The table lists the calculated elastic constant C33, transverse speed of sound, elastic constant C11 and elastic constant C13 of 11 crystals that contain oxygen, obtained at the SevenNet-l3i5 level with SevenNet 0.13.0.

```json
[
  {"crystal": "ZrHfGe2O8", "structure": "I-4m2", "C33 (GPa)": 421, "transverse speed of sound (km/s)": 3.651, "C11 (GPa)": 345, "C13 (GPa)": 134},
  {"crystal": "AlIn2Cu3O6", "structure": "P-3m1", "C33 (GPa)": 408, "transverse speed of sound (km/s)": 2.654, "C11 (GPa)": 173, "C13 (GPa)": 108},
  {"crystal": "Zr2Hf3NO4", "structure": "R3m", "C33 (GPa)": 330, "transverse speed of sound (km/s)": 2.170, "C11 (GPa)": 328, "C13 (GPa)": 257},
  {"crystal": "ZrHfGe2O8", "structure": "I-4", "C33 (GPa)": 290, "transverse speed of sound (km/s)": 3.456, "C11 (GPa)": 376, "C13 (GPa)": 138},
  {"crystal": "Y2ScAlO6", "structure": "R-3", "C33 (GPa)": 225, "transverse speed of sound (km/s)": 3.728, "C11 (GPa)": 302, "C13 (GPa)": 53},
  {"crystal": "GaInCd2O5", "structure": "P6_3/mmc", "C33 (GPa)": 223, "transverse speed of sound (km/s)": 2.144, "C11 (GPa)": 164, "C13 (GPa)": 105},
  {"crystal": "Ti2S2O", "structure": "P-6m2", "C33 (GPa)": 222, "transverse speed of sound (km/s)": 3.356, "C11 (GPa)": 176, "C13 (GPa)": 42},
  {"crystal": "Mg2Zn3O5", "structure": "R3m", "C33 (GPa)": 217, "transverse speed of sound (km/s)": 3.099, "C11 (GPa)": 201, "C13 (GPa)": 79},
  {"crystal": "SiCO4", "structure": "I4_1md", "C33 (GPa)": 212, "transverse speed of sound (km/s)": 4.994, "C11 (GPa)": 314, "C13 (GPa)": 141},
  {"crystal": "LiTi2O3", "structure": "P-3m1", "C33 (GPa)": 163, "transverse speed of sound (km/s)": 3.303, "C11 (GPa)": 221, "C13 (GPa)": 95},
  {"crystal": "AgReO4", "structure": "I4_1/a", "C33 (GPa)": 50, "transverse speed of sound (km/s)": 0.780, "C11 (GPa)": 35, "C13 (GPa)": 27}
]
```

Among these crystals, SiCO4 had the highest transverse speed of sound, at 4.994 km/s, and AgReO4 the lowest, at 0.780 km/s. Crystals with a higher elastic constant C11 mostly had a higher transverse speed of sound as well. A counterexample came from Zr2Hf3NO4 and Ti2S2O: with 328 GPa the elastic constant C11 of Zr2Hf3NO4 was higher than the 176 GPa of Ti2S2O, but its transverse speed of sound of 2.170 km/s was lower than 3.356 km/s.